This section reports the mean nearest-neighbour distance, surface energy and electron affinity of 6 films that contain bismuth. The values were computed at the LDA level using the unnamed plane-wave code.

| crystal | crystal structure | film | mean nearest-neighbour distance (Å) | surface energy (J/m²) | electron affinity (eV) |
|---|---|---|---|---|---|
| BaBiClO2(100) | Cmcm | 8.7 Å | 2.3948 | 1.053 | 3.26 |
| YBiTeO2(100) | I4mm | 3.9 Å | 2.2879 | 0.790 | 3.07 |
| Bi2SeO2(100) | I4/mmm | 3.9 Å | 2.2517 | 0.559 | 3.68 |
| AlGaBiAs(11-20) | R3m | 8.4 Å | 2.5042 | 0.508 | 4.11 |
| Ga2BiAs(11-20) | R3m | 8.4 Å | 2.4955 | 0.502 | 4.10 |
| ZnBi(001) | Pbca | 8.2 Å | 2.5781 | 0.287 | 4.24 |

The electron affinity ranges from 3.07 eV for YBiTeO2(100) to 4.24 eV for ZnBi(001). The table shows a tendency for the electron affinity to decrease as the surface energy increases. The tendency does not hold for BaBiClO2(100) and YBiTeO2(100): BaBiClO2(100) has the higher surface energy, 1.053 J/m² against 0.790 J/m², but a larger electron affinity, 3.26 eV against 3.07 eV. The 3 crystals that contain oxygen have a mean electron affinity of 3.34 eV. For the others, the mean is 4.15 eV.